Computed minimum direct gap and effective hole mass of crystals of space group R-3

The values in the table were obtained from LDA calculations in SIESTA and cover the minimum direct gap and effective hole mass of 6 crystals of space group R-3. Structural relaxation had been carried out earlier with PBE, and the relaxed structures were used as given.

```
crystal	minimum direct gap (eV)	hole mass (mₑ)
BePdF6	1.280	3.1
ZnGeO3	2.230	2.6
Li2NbBiO6	1.404	2.2
Na2TaAsO6	2.217	2.1
ZnSiO3	3.868	2.1
TaAg2AsO6	1.172	1.9
```

ZnSiO3 gave the largest minimum direct gap of all the crystals listed (3.868 eV), and TaAg2AsO6 gave the smallest minimum direct gap (1.172 eV). Within this set, knowing the minimum direct gap of a crystal said little about its effective hole mass.